This section reports the degree of spin polarisation near the Fermi level, density and volume per atom of 8 crystals that contain niobium. The values were computed at the PBE level using CP2K. The mean atomic mass is determined by the formula and does not depend on the calculations.

| crystal | structure | degree of spin polarisation (%) | mean atomic mass (u) | density (g/cm³) | volume per atom (Å³) |
|---|---|---|---|---|---|
| NbVC2 | P-6m2 | 5 | 41.97 | 6.8 | 10.2 |
| NbCo6Mo | P-6m2 | 23 | 67.81 | 9.5 | 11.8 |
| NbVMn | Imma | 27 | 66.26 | 7.7 | 14.2 |
| NbCrC2 | P4/mmm | 41 | 42.23 | 6.8 | 10.3 |
| NbFeSn2O6 | P4/mmm | 44 | 48.22 | 6.2 | 13.0 |
| Ba2NbFeO6 | P4/mmm | 56 | 51.94 | 6.2 | 14.0 |
| Ti2NbO6 | C222 | 73 | 31.63 | 2.4 | 21.6 |
| NbVO4 | P-4m2 | 79 | 34.64 | 5.6 | 10.3 |

The degree of spin polarisation near the Fermi level ranges from 5 % for NbVC2 to 79 % for NbVO4. A higher degree of spin polarisation near the Fermi level usually goes together with a lower density in this table. NbVMn and NbVC2 run against this tendency. NbVMn has the higher degree of spin polarisation near the Fermi level (27 % against 5 %), yet its density is higher (7.7 g/cm³ against 6.8 g/cm³). A mean degree of spin polarisation near the Fermi level of 63 % is found for the 4 crystals that contain oxygen. The rest of the table gives a mean of 24 %.